Values of lattice parameter a and lattice parameter b for 13 crystals of space group Ima2 that contain fluorine follow. They were calculated with PBE+U in VASP. The formula alone gives the mean atomic mass. It is not a calculated result.

| crystal | mean atomic mass (u) | a (Å) | b (Å) |
|---|---|---|---|
| CaCrAg2F7 | 40.07 | 11.24 | 7.856 |
| Li2GaNiF7 | 25.03 | 10.52 | 6.784 |
| Na2ZnFeF7 | 27.29 | 10.56 | 7.624 |
| MgCrTl2F7 | 56.19 | 10.75 | 8.453 |
| Li2MnRhF7 | 27.70 | 10.95 | 6.794 |
| Na2LiCrF7 | 21.63 | 10.15 | 7.464 |
| Li2ZnCrF7 | 24.02 | 10.67 | 6.804 |
| Li2ZnNiF7 | 24.63 | 10.55 | 6.807 |
| Na2MnInF7 | 31.70 | 10.99 | 7.828 |
| Li2Ni2F7 | 24.02 | 10.45 | 6.768 |
| Na2CaCoF7 | 25.27 | 11.11 | 7.579 |
| Li2MgMnF7 | 20.56 | 10.49 | 6.992 |
| MnAlAg2F7 | 39.15 | 10.51 | 7.778 |

The lattice parameter a is largest for CaCrAg2F7 (11.24 Å) and smallest for Na2LiCrF7 (10.15 Å). Mean atomic mass and lattice parameter a tend to rise together. Compared with Li2ZnCrF7, MnAlAg2F7 has the higher mean atomic mass (39.15 u against 24.02 u), yet its lattice parameter a of 10.51 Å is smaller than the 10.67 Å of Li2ZnCrF7. Mean lattice parameter a: 10.54 Å for the 7 crystals that contain lithium, 10.86 Å for the rest. Whether all of these crystals can be made does not follow from the calculations. Some are known only on paper.